### Elastic constant C33, Fermi velocity and elastic constant C13 for a set of crystals that contain iridium

Values: elastic constant C33, Fermi velocity and elastic constant C13 of 6 crystals that contain iridium, obtained from LDA calculations run in GPAW.

```json
[
  {"crystal": "Al2CoIr", "C33 (GPa)": 370.0, "mean Fermi velocity (×10⁵ m/s)": 3.5, "C13 (GPa)": 165},
  {"crystal": "CuIr", "C33 (GPa)": 289.2, "mean Fermi velocity (×10⁵ m/s)": 3.6, "C13 (GPa)": 244},
  {"crystal": "VIr", "C33 (GPa)": 460.7, "mean Fermi velocity (×10⁵ m/s)": 4.7, "C13 (GPa)": 246},
  {"crystal": "HfIr", "C33 (GPa)": 357.5, "mean Fermi velocity (×10⁵ m/s)": 5.3, "C13 (GPa)": 205},
  {"crystal": "NbRhIr2", "C33 (GPa)": 538.9, "mean Fermi velocity (×10⁵ m/s)": 6.2, "C13 (GPa)": 240},
  {"crystal": "NbIr", "C33 (GPa)": 479.2, "mean Fermi velocity (×10⁵ m/s)": 6.4, "C13 (GPa)": 229}
]
```

The elastic constant C33 mostly rises with the Fermi velocity: a higher Fermi velocity tends to come with a higher elastic constant C33. The trend fails for CuIr against Al2CoIr. With the higher Fermi velocity (3.6 ×10⁵ m/s against 3.5 ×10⁵ m/s), CuIr has the lower elastic constant C33 (289.2 GPa against 370.0 GPa). At the extremes of Fermi velocity stand NbIr with 6.4 ×10⁵ m/s and Al2CoIr with 3.5 ×10⁵ m/s.